Calculated values: volume per atom, maximum zone-centre phonon frequency without LO shift and minimum optical phonon frequency of crystals of two elements

All values in the table were calculated with r2SCAN+D3(BJ)-ATM in the unnamed plane-wave code and give the volume per atom, maximum zone-centre phonon frequency without LO shift and minimum optical phonon frequency of 12 crystals of two elements.

| crystal | structure | volume per atom (Å³) | max. phonon at Γ, no LO shift (cm⁻¹) | min. optical phonon at Γ (cm⁻¹) |
|---|---|---|---|---|
| Si3N4 | P31c | 10.4 | 1043.56 | 202.57 |
| SiO2 | P3_221 | 12.4 | 1160.81 | 133.44 |
| LiAl3 | Cu3Au type | 15.8 | 385.75 | 231.67 |
| CaC2 | C2/m | 16.0 | 1937.63 | 97.02 |
| ZnS | wurtzite | 19.4 | 344.98 | 71.04 |
| GaP | wurtzite | 20.0 | 380.14 | 81.02 |
| SnO2 | I-42d | 21.6 | 826.40 | 119.52 |
| HfS2 | CdI2 type | 22.6 | 334.14 | 157.41 |
| HfSe2 | P2_1/c | 22.9 | 246.84 | 54.43 |
| K2S3 | Cmc2_1 | 26.5 | 463.84 | 63.28 |
| InAs | wurtzite | 28.2 | 215.40 | 41.12 |
| Rb2Se | antifluorite | 42.5 | 105.07 | 78.57 |

In general, the maximum zone-centre phonon frequency without LO shift is lower for crystals whose volume per atom is larger. Compared with ZnS, K2S3 has the larger volume per atom (26.5 Å³ against 19.4 Å³), yet its maximum zone-centre phonon frequency without LO shift is higher, at 463.84 cm⁻¹ against 344.98 cm⁻¹. Likewise, CaC2 has a larger volume per atom than Si3N4 (16.0 Å³ vs. 10.4 Å³) but a higher maximum zone-centre phonon frequency without LO shift (1937.63 cm⁻¹ vs. 1043.56 cm⁻¹). LiAl3 and CaC2 have nearly the same volume per atom (15.8 Å³ and 16.0 Å³) but clearly different values of maximum zone-centre phonon frequency without LO shift (385.75 cm⁻¹ and 1937.63 cm⁻¹). Among these crystals, Rb2Se has the largest volume per atom, at 42.5 Å³, and Si3N4 the smallest volume per atom, at 10.4 Å³.